Crystals of space group R-3c: calculated volume per atom, density and band gap

The values in the table below are the volume per atom, density and band gap of 13 crystals of space group R-3c, calculated with LDA using VASP. The mean atomic mass follows from the formula of each crystal and is not one of the calculated results.

| crystal | volume per atom (Å³) | density (g/cm³) | mean atomic mass (u) | band gap (eV) |
|---|---|---|---|---|
| Al2O3 | 8.38 | 4.043 | 20.4 | 6.4 |
| LaScO3 | 12.74 | 6.046 | 46.4 | 4.0 |
| LaAlO3 | 10.54 | 6.741 | 42.8 | 3.9 |
| Ga2O3 | 9.47 | 6.574 | 37.5 | 3.0 |
| Sr3MgPtO6 | 12.98 | 6.726 | 52.6 | 2.7 |
| LiNbO3 | 10.30 | 4.767 | 29.6 | 2.6 |
| AlH3 | 7.77 | 1.602 | 7.5 | 2.3 |
| Ba3NaBiO6 | 16.70 | 6.690 | 67.3 | 2.1 |
| Al2Se3 | 19.99 | 4.834 | 58.2 | 1.3 |
| In2O3 | 12.44 | 7.410 | 55.5 | 1.3 |
| Cu5Mo | 11.82 | 9.685 | 68.9 | 0.0 |
| Li2Cl3 | 17.17 | 2.326 | 24.0 | 0.0 |
| Cu5W | 11.87 | 11.696 | 83.6 | 0.0 |

- The mean atomic mass and the density broadly go together here, so that a higher mean atomic mass usually comes with a higher density.
- Al2Se3 and LaAlO3 go against the trend. With a mean atomic mass of 58.2 u, Al2Se3 lies above LaAlO3 at 42.8 u, while its density is lower, at 4.834 g/cm³ against 6.741 g/cm³.
- You might expect Al2Se3 to be denser than LaAlO3, given its heavier atoms. It is less dense because those atoms take up more room, 19.99 Å³ per atom against 10.54 Å³. As density is the mean atomic mass divided by the volume per atom, the volume difference outweighs the mass difference.
- The 4 crystals that contain aluminium have a mean density of 4.305 g/cm³, while the others average 6.880 g/cm³.
- Cu5W comes out with the highest density in the table (11.696 g/cm³), and AlH3 with the lowest density (1.602 g/cm³).
- With each step down the group for the one element that changes, the density increases, as the series Al2O3 4.043 g/cm³, Ga2O3 6.574 g/cm³, In2O3 7.410 g/cm³ shows.